The table lists the effective hole mass and minimum direct gap of 9 crystals that contain tellurium, calculated with PBEsol+D3 in GPAW. Structural relaxation was done separately, with r2SCAN+D3(BJ). The mean atomic mass is not a calculated result. It follows from the formula.

```
crystal,structure,hole mass (mₑ),mean atomic mass (u),minimum direct gap (eV)
BiTeI,P6_3mc,0.710,154.49,1.237
BiTeBr,Pnma,1.491,138.83,1.135
Al2TeSe,P-6m2,0.351,65.13,1.075
CdPbTe2,R3m,0.399,143.70,0.871
Te2H16C11,P-1,1.194,13.91,0.785
AlSnTe3,P-31m,0.481,105.70,0.697
Ga2TeS,R3m,0.384,74.78,0.656
BiSbTeSe2,R3m,0.267,123.26,0.512
Bi3SbTe6,Cm,0.132,151.43,0.342
```

In most cases, the crystal with the larger minimum direct gap also has the larger effective hole mass. This does not hold for Al2TeSe and AlSnTe3. The minimum direct gap of Al2TeSe, 1.075 eV, exceeds the 0.697 eV of AlSnTe3, but the effective hole mass of Al2TeSe is smaller: 0.351 mₑ against 0.481 mₑ. Range of the effective hole mass: from 0.132 mₑ for Bi3SbTe6 to 1.491 mₑ for BiTeBr.